Calculated Young's modulus, Grüneisen parameter and minimum direct gap of crystals of three elements

For 15 crystals of three elements, we calculated the Young's modulus, Grüneisen parameter and minimum direct gap with PBEsol, using Quantum ESPRESSO 7.5, and the results are collected in the table below. The column for mean atomic mass is derived from each formula and does not depend on the calculations.

```json
[
  {"crystal": "VInO4", "structure": "Cmcm", "Young's modulus (GPa)": 107.76, "Grüneisen parameter at 300 K": 0.48, "minimum direct gap (eV)": 3.126, "mean atomic mass (u)": 38},
  {"crystal": "Cd2TeSe", "structure": "P-4m2", "Young's modulus (GPa)": 39.23, "Grüneisen parameter at 300 K": 0.48, "minimum direct gap (eV)": 0.369, "mean atomic mass (u)": 108},
  {"crystal": "ZnPdF6", "structure": "R-3", "Young's modulus (GPa)": 64.61, "Grüneisen parameter at 300 K": 0.72, "minimum direct gap (eV)": 1.598, "mean atomic mass (u)": 36},
  {"crystal": "ZrSO", "structure": "P2_13", "Young's modulus (GPa)": 146.00, "Grüneisen parameter at 300 K": 1.03, "minimum direct gap (eV)": 3.040, "mean atomic mass (u)": 46},
  {"crystal": "ScAgO2", "structure": "P6_3/mmc", "Young's modulus (GPa)": 109.08, "Grüneisen parameter at 300 K": 1.03, "minimum direct gap (eV)": 2.705, "mean atomic mass (u)": 46},
  {"crystal": "KMgH3", "structure": "cubic perovskite", "Young's modulus (GPa)": 78.04, "Grüneisen parameter at 300 K": 1.06, "minimum direct gap (eV)": 4.579, "mean atomic mass (u)": 13},
  {"crystal": "SrWO4", "structure": "I4_1/a", "Young's modulus (GPa)": 84.88, "Grüneisen parameter at 300 K": 1.14, "minimum direct gap (eV)": 4.382, "mean atomic mass (u)": 56},
  {"crystal": "NaInSe2", "structure": "R-3m", "Young's modulus (GPa)": 63.40, "Grüneisen parameter at 300 K": 1.48, "minimum direct gap (eV)": 1.225, "mean atomic mass (u)": 74},
  {"crystal": "NaTlO2", "structure": "R-3m", "Young's modulus (GPa)": 108.10, "Grüneisen parameter at 300 K": 1.57, "minimum direct gap (eV)": 0.739, "mean atomic mass (u)": 65},
  {"crystal": "LiYS2", "structure": "R-3m", "Young's modulus (GPa)": 80.96, "Grüneisen parameter at 300 K": 1.61, "minimum direct gap (eV)": 2.803, "mean atomic mass (u)": 40},
  {"crystal": "Rb3VO8", "structure": "I-42m", "Young's modulus (GPa)": 39.73, "Grüneisen parameter at 300 K": 1.70, "minimum direct gap (eV)": 1.329, "mean atomic mass (u)": 36},
  {"crystal": "Mg2SeS", "structure": "P4/mmm", "Young's modulus (GPa)": 119.29, "Grüneisen parameter at 300 K": 1.76, "minimum direct gap (eV)": 2.217, "mean atomic mass (u)": 40},
  {"crystal": "LiNO3", "structure": "R-3c", "Young's modulus (GPa)": 70.10, "Grüneisen parameter at 300 K": 1.80, "minimum direct gap (eV)": 3.423, "mean atomic mass (u)": 14},
  {"crystal": "Cs3BrCl2", "structure": "P-3m1", "Young's modulus (GPa)": 24.89, "Grüneisen parameter at 300 K": 2.31, "minimum direct gap (eV)": 4.560, "mean atomic mass (u)": 92},
  {"crystal": "Sc3GaN4", "structure": "I4/mmm", "Young's modulus (GPa)": 357.15, "Grüneisen parameter at 300 K": 2.41, "minimum direct gap (eV)": 0.463, "mean atomic mass (u)": 33}
]
```

Within this table, the Grüneisen parameter and the mean atomic mass show no clear relation to each other.